So what we're looking at is maximum atomic spin moment and maximum gap near the Fermi level for 13 point defects in crystals that contain oxygen, all calculated with LDA in CP2K 2026.2. The structures weren't relaxed again. They had been relaxed with r2SCAN before.

| crystal | crystal structure | defect | max. spin moment of an atom (μB) | max. gap near the Fermi level (eV) |
|---|---|---|---|---|
| NaTi2BiO6 | R3 | Na-on-Ti antisite (6-fold site), cell of 30 atoms | 0.342 | 1.1 |
| GeSnO4 | P2/c | Sn vacancy, cell of 23 atoms | 0.669 | 1.1 |
| Mg5ZnO6 | C2/m | 20% Cu | 0.578 | 1.1 |
| Zn2Sn3O8 | P6_3mc | Zn vacancy (4-fold site), cell of 25 atoms | 0.514 | 1.3 |
| TiO2 | P4_2/mnm | Ti vacancy, cell of 23 atoms | 1.036 | 1.5 |
| LaVO4 | I4_1/amd | 12.5% N | 0.846 | 1.7 |
| YCuO2 | R-3m | P-doped, cell of 52 atoms | 0.579 | 1.8 |
| K2BrClO6 | R3m | Cl vacancy, cell of 69 atoms | 0.376 | 2.0 |
| CaGe2O5 | P-1 | Ga-doped, cell of 32 atoms | 0.298 | 2.7 |
| YGaO3 | P6_3cm | Zn-doped, cell of 30 atoms | 0.179 | 2.8 |
| TiZnO3 | R-3 | Ga-doped, cell of 40 atoms | 0.144 | 2.9 |
| ZnN2O6 | Pa-3 | Zn vacancy, cell of 35 atoms | 0.134 | 3.2 |
| LaYP2O8 | I-4m2 | 25% Ge | 0.138 | 4.9 |

The maximum atomic spin moment spans from 0.134 μB for the Zn vacancy in ZnN2O6 up to 1.036 μB for the Ti vacancy in TiO2. If you sort by maximum gap near the Fermi level, the maximum atomic spin moment mostly goes down, so a larger maximum gap near the Fermi level tends to come with a smaller maximum atomic spin moment. Against the trend, LaVO4 with 12.5% N has a larger maximum gap near the Fermi level than the Na-on-Ti antisite in NaTi2BiO6, 1.7 eV against 1.1 eV, and a maximum atomic spin moment that is larger, 0.846 μB against 0.342 μB.